# Crystals of space group R-3m: density of states near the Fermi level and Fermi velocity

Using GPAW with rSCAN, we computed the density of states near the Fermi level and Fermi velocity of 9 crystals of space group R-3m. The results are listed in the table. Before these calculations, all structures had been relaxed with PBEsol. The mean atomic mass followed from the formula and was therefore not one of the calculated results.

```
crystal  DOS within 0.2 eV of the Fermi level (states/eV per atom)  mean atomic mass (u)  mean Fermi velocity (×10⁵ m/s)
AlGa                                                         0.385                    48                            14.8
CdSnAs2                                                      0.517                    95                             7.8
TiTaC2                                                       0.279                    63                             7.2
ZrTiN2                                                       0.379                    42                             7.1
InCuTe2                                                      0.586                   108                             6.3
Cu2PF                                                        0.299                    44                             6.0
AlCuTe2                                                      0.398                    86                             5.7
TiPtN2                                                       0.575                    68                             4.1
Ni2PF                                                        0.298                    42                             2.5
```

InCuTe2 came out with the highest density of states near the Fermi level, 0.586 states/eV per atom, and TiTaC2 with the lowest density of states near the Fermi level, 0.279 states/eV per atom. I found that a higher mean atomic mass usually went together with a higher density of states near the Fermi level. This did not hold for TiTaC2 and ZrTiN2. The mean atomic mass of TiTaC2 was higher, 63 u against 42 u, yet its density of states near the Fermi level was lower, 0.279 states/eV per atom against 0.379 states/eV per atom.